### Results for crystals that contain aluminium: effective electron mass and band gap

The following table holds effective electron mass and band gap of 11 crystals that contain aluminium, as computed with PBE+D3 in CP2K.

| crystal | structure | electron mass (mₑ) | band gap (eV) |
|---|---|---|---|
| La2AlGaO6 | R-3 | 1.15 | 4.40 |
| Al3SbAs2 | I-4m2 | 0.12 | 1.14 |
| LiAlBr4 | P-4m2 | 0.19 | 0.55 |
| GaAl3N4 | Cm | 0.31 | 3.58 |
| Al2AsP | R3m | 0.34 | 1.47 |
| Al4SbAs3 | P3m1 | 0.14 | 0.57 |
| AlInO3 | R3c | 0.28 | 2.25 |
| Al4SbAs3 | P-43m | 0.15 | 0.82 |
| AlGaBP3 | P3m1 | 0.43 | 0.95 |
| AlIn3O6 | R3 | 0.19 | 1.51 |
| InAlN2 | R3m | 0.12 | 0.53 |

The table shows the band gap mostly following the effective electron mass: larger effective electron mass, larger band gap. Compare LiAlBr4 with Al3SbAs2: the effective electron mass of LiAlBr4 is larger (0.19 mₑ against 0.12 mₑ), and still its band gap is smaller, at 0.55 eV against 1.14 eV. For the 3 entries that contain gallium, the mean effective electron mass comes to 0.63 mₑ. The other entries give 0.19 mₑ. The band gaps here come from PBE+D3, which usually gives smaller gaps than measurement.